Band gap, effective electron mass and effective hole mass of crystals that contain tellurium

The table holds calculated band gap, effective electron mass and effective hole mass of 17 crystals that contain tellurium. Method: PBE. Program: CP2K 2026.2. These calculations start from structures relaxed with another method, LDA. The mean atomic mass is not a calculated result. It follows from the formula.

\begin{tabular}{lrrrr}
\hline
crystal & mean atomic mass (u) & band gap (eV) & electron mass (mₑ) & hole mass (mₑ) \\
\hline
Tl2TeCl6 (Fm-3m) & 83.2 & 2.2 & 0.445 & 5.70 \\
KTlTeCl6 (F-43m) & 64.9 & 2.2 & 0.447 & 2.27 \\
K2TeCl6 (Fm-3m) & 46.5 & 2.2 & 0.449 & 1.44 \\
CdHg5Te6 (C2) & 156.7 & 0.4 & 0.276 & 0.87 \\
ZrHf3Te2S2O4 (P1) & 84.2 & 1.7 & 0.725 & 0.65 \\
Zr3HfTe2S2O4 (P1) & 69.6 & 1.5 & 0.905 & 0.62 \\
Hf2TeSO2 (P2\_1) & 91.4 & 1.9 & 0.939 & 0.60 \\
Zr2TeSO2 (P2\_1) & 62.4 & 1.5 & 0.909 & 0.59 \\
ZrHfTeSO2 (P2\_1) & 76.9 & 1.8 & 0.761 & 0.58 \\
Zn5CdTe6 (C222) & 100.4 & 0.5 & 0.065 & 0.25 \\
NaLiZn3Te4 (F-43m) & 81.8 & 1.3 & 0.107 & 0.25 \\
NaLiZn3Te4 (P-43m) & 81.8 & 1.2 & 0.102 & 0.24 \\
Li2Zn3Te4 (P-43m) & 80.0 & 1.6 & 0.116 & 0.24 \\
Na2Zn3Te4 (P-43m) & 83.6 & 1.1 & 0.094 & 0.23 \\
Zn4CdTe5 (I-4m2) & 101.2 & 1.3 & 0.089 & 0.19 \\
Mg2CdHg2Te5 (I-4m2) & 120.0 & 0.7 & 0.070 & 0.18 \\
MgZnCdHg3Te6 (P1) & 130.8 & 0.3 & 0.035 & 0.09 \\
\hline
\end{tabular}

The effective hole mass is largest for Tl2TeCl6 (5.70 mₑ) and smallest for MgZnCdHg3Te6 (0.09 mₑ). Sorted by effective hole mass, the crystals show a mostly rising effective electron mass. A crystal with a larger effective hole mass usually has a larger effective electron mass.

Compare Tl2TeCl6 and Hf2TeSO2. For Tl2TeCl6, the effective hole mass is 5.70 mₑ, for Hf2TeSO2 it is 0.60 mₑ. So the effective hole mass of Tl2TeCl6 is larger. But the effective electron mass of Tl2TeCl6, 0.445 mₑ, is smaller than that of Hf2TeSO2, 0.939 mₑ. Split the table by whether the crystals contain chlorine. The 3 that do have a mean effective hole mass of 3.14 mₑ. The others have a mean of 0.40 mₑ.